We used GPAW with LDA to calculate the minimum direct gaps of 10 crystals that contain tellurium. The table shows the values. All structures were first relaxed with r2SCAN. Mean atomic masses are taken from the formulas, not from the calculations.

```
crystal       structure  minimum direct gap (eV)  mean atomic mass (u)
Mg2TeS             R-3m                     0.91                 52.07
K6ZnTe4          P6_3mc                     1.43                 73.67
Mg4Hg2Te4SeS         C2                     0.86                 93.32
Mg3TeSe2           P3m1                     1.44                 59.74
SnPb3Te4           Cmmm                     0.35                156.34
Ga2Te5             I4/m                     1.01                111.06
Sr2MgTeO6         Fm-3m                     2.50                 42.31
In2TeS2          I4_1md                     1.41                 84.27
BeTeO4              I-4                     3.23                 33.43
Mg5CdTe6           P31m                     1.81                 83.29
```

Crystals with a larger minimum direct gap mostly have a lower mean atomic mass. The tendency does not hold for Mg5CdTe6 and Mg2TeS. Although the minimum direct gap of Mg5CdTe6 is larger (1.81 eV against 0.91 eV), its mean atomic mass is higher (83.29 u against 52.07 u). The minimum direct gap ranges from 0.35 eV for SnPb3Te4 to 3.23 eV for BeTeO4.